### Table of density of states near the Fermi level and outward shift of the neighbours for point defects in crystals that contain aluminium

We calculated density of states near the Fermi level and outward shift of the neighbours for 8 point defects in crystals that contain aluminium. The method was r2SCAN. The program was VASP 6.6.1. The results are listed below.

| crystal | crystal structure | defect | DOS within 0.4 eV of the Fermi level (states/eV per atom) | mean outward shift of neighbours (Å) |
|---|---|---|---|---|
| Al4Ni3Pt | P4/mmm | Pt-on-Al antisite (13-fold site), cell of 32 atoms | 0.43 | 0.059 |
| AlRu | CsCl type | Ru vacancy, cell of 31 atoms | 0.66 | 0.020 |
| Al2CoRh | P4/mmm | Al-on-Rh antisite, cell of 32 atoms | 0.29 | 0.016 |
| MgAl2 | Cmmm | Al vacancy (site 3 of 3), cell of 35 atoms | 0.40 | −0.033 |
| NbAl10Mo | P312 | Nb-on-Al antisite (site 1 of 5), cell of 36 atoms | 0.29 | 0.021 |
| Nb12Al3In | Pmmm | Nb vacancy (site 4 of 5), cell of 31 atoms | 1.06 | −0.020 |
| HfAl2 | P6_3/mmc | Al-on-Hf antisite, cell of 36 atoms | 0.36 | 0.006 |
| Al5Ni | P2/m | Ni-on-Al antisite (next to 10 Al and 2 Ni), cell of 36 atoms | 0.35 | −0.056 |

The outward shift of the neighbours does not follow the density of states near the Fermi level in any clear way here.